Data for crystals with the bcc structure: volume per atom and density

Listed below are 10 crystals with the bcc structure with their volume per atom and density. All values were computed with LDA using the unnamed plane-wave code.

| crystal | volume per atom (Å³) | density (g/cm³) |
|---|---|---|
| Os | 14.2 | 22.28 |
| Ir | 14.3 | 22.26 |
| Pt | 14.9 | 21.68 |
| Yb | 29.3 | 9.82 |
| Sn | 25.5 | 7.72 |
| Ga | 17.4 | 6.66 |
| Ba | 54.1 | 4.22 |
| Sc | 22.8 | 3.28 |
| Mg | 21.6 | 1.87 |
| Ca | 37.5 | 1.77 |

Of the crystals listed, Ba has the largest volume per atom (54.1 Å³) and Os the smallest (14.2 Å³). Crystals with a larger volume per atom tend to have a lower density.

Counter to this, Yb combines a larger volume per atom than Mg (29.3 Å³ against 21.6 Å³) with a higher density (9.82 g/cm³ against 1.87 g/cm³). Although its volume per atom is larger, Yb is denser than Mg. The reason is the mean atomic mass, which is 173 u for Yb and 24 u for Mg.